Results for point defects in crystals that contain hafnium: maximum gap near the Fermi level and maximum atomic spin moment

Listed below are the calculated maximum gap near the Fermi level and maximum atomic spin moment of 9 point defects in crystals that contain hafnium. All values come from r2SCAN calculations carried out in VASP 6.6.1. Before these calculations, the structures were relaxed with PBE.

| crystal | crystal structure | defect | max. gap near the Fermi level (eV) | max. spin moment of an atom (μB) |
|---|---|---|---|---|
| Hf2SiGeO8 | I-4 | Ta-doped, cell of 24 atoms | 3.523 | 0.749 |
| HfO2 | P4_2/nmc | Ta-doped, cell of 24 atoms | 3.870 | 0.721 |
| Zr3HfO8 | I-42m | Zr vacancy (site 2 of 2), cell of 23 atoms | 3.303 | 0.651 |
| ZrHf3O8 | P2/m | Hf vacancy (site 2 of 2), cell of 23 atoms | 2.991 | 0.648 |
| HfGeO4 | Cmmm | 25% N | 0.453 | 0.580 |
| ZrHfGe2O8 | I-4 | Bi-doped, cell of 24 atoms | 2.438 | 0.172 |
| Ba2ZrHfO6 | P4/mmm | 16.7% Cl | 1.894 | 0.145 |
| HfSnSe2S2 | C2 | Sb-doped, cell of 30 atoms | 0.760 | 0.123 |
| HfGe2SnO8 | I-4 | Ga-doped, cell of 48 atoms | 2.658 | 0.099 |

Of all crystals listed, Ta-doped HfO2 has the largest maximum gap near the Fermi level (3.870 eV), while HfGeO4 with 25% N has the smallest (0.453 eV). Crystals with a larger maximum atomic spin moment tend to have a larger maximum gap near the Fermi level as well. An exception is found in HfGeO4 with 25% N and Ga-doped HfGe2SnO8: although the maximum atomic spin moment of HfGeO4 with 25% N is larger (0.580 μB against 0.099 μB), its maximum gap near the Fermi level is smaller than that of Ga-doped HfGe2SnO8 (0.453 eV against 2.658 eV).